## Calculated electron–phonon coupling constant and transverse speed of sound of crystals of the Cu3Au type

Here we compare 10 crystals of the Cu3Au type in terms of their electron–phonon coupling constant and transverse speed of sound. The values were computed with r2SCAN, using the unnamed code.

<table>
<tr><th>crystal</th><th>electron–phonon coupling λ</th><th>transverse speed of sound (km/s)</th></tr>
<tr><td>Ag3Pt</td><td>0.123</td><td>1.683</td></tr>
<tr><td>YAl3</td><td>0.253</td><td>4.316</td></tr>
<tr><td>NbRh3</td><td>0.257</td><td>3.699</td></tr>
<tr><td>Al3Rh</td><td>0.300</td><td>3.373</td></tr>
<tr><td>TiAl3</td><td>0.328</td><td>4.781</td></tr>
<tr><td>ZrAl3</td><td>0.404</td><td>4.209</td></tr>
<tr><td>YIn3</td><td>0.497</td><td>1.984</td></tr>
<tr><td>ScIn3</td><td>0.538</td><td>1.885</td></tr>
<tr><td>ZnPt3</td><td>0.566</td><td>2.028</td></tr>
<tr><td>LaIn3</td><td>0.594</td><td>2.036</td></tr>
</table>

- Knowing the transverse speed of sound of a crystal here tells us little about its electron–phonon coupling constant, since the two do not appear to be related in any clear way.
- In the series ScIn3 1.885 km/s, YIn3 1.984 km/s, LaIn3 2.036 km/s, only one element changes, moving down a group of the periodic table, and the transverse speed of sound rises at every step.
- The transverse speed of sound spans a range from 1.683 km/s for Ag3Pt to 4.781 km/s for TiAl3.